### Survey of formation energy and volume per atom across crystals of four elements

The table below gives the formation energy and volume per atom of 14 crystals of four elements, calculated with rev-vdW-DF2 in VASP 6.6.1. Mean atomic masses are included for reference. They are fixed by the composition and do not come from the calculations.

```
crystal      structure  formation energy (eV/atom)  volume per atom (Å³)  mean atomic mass (u)
SnPbI2F2          P4mm                       −1.65                  26.1                   103
TiMo3Te4Se4         Pm                       −0.51                  23.4                    97
VW2SnS8           Imm2                       −0.70                  18.9                    66
Ba2CaOsO6        Fm-3m                       −2.51                  14.7                    60
SnPbSbCl          Amm2                       −0.31                  30.2                   121
CdSnI3Br            Cm                       −0.88                  36.9                   115
Bi6Te3Se4S2         Cm                       −0.31                  30.2                   134
YbGePBr            R3m                       −1.16                  24.9                    89
Na2La2NCl5      I4/mmm                       −1.82                  27.4                    52
CrCoBr3Cl3          R3                       −0.93                  23.0                    57
InB3As2N2         Pmm2                        0.36                  14.6                    41
V3MoTe2Se6          Pm                       −0.59                  21.4                    81
ReMoSn2Te8        P3m1                        0.03                  28.1                   128
MgGeCS            Pmm2                       −0.13                  16.9                    35
```

The volume per atom ranges from 14.6 Å³ for InB3As2N2 up to 36.9 Å³ for CdSnI3Br. On balance, a larger volume per atom goes with a higher mean atomic mass in this set. Na2La2NCl5 and V3MoTe2Se6 illustrate an exception: the volume per atom of Na2La2NCl5 (27.4 Å³) is larger than that of V3MoTe2Se6 (21.4 Å³), but the mean atomic mass of Na2La2NCl5 (52 u) is lower than that of V3MoTe2Se6 (81 u). Comparing TiMo3Te4Se4 with CrCoBr3Cl3 shows that similar volumes per atom (23.4 Å³, 23.0 Å³) can coexist with quite different mean atomic masses (97 u, 57 u). Splitting the table, the 5 entries that contain tin average 28.0 Å³ in volume per atom, compared with 21.8 Å³ for the others.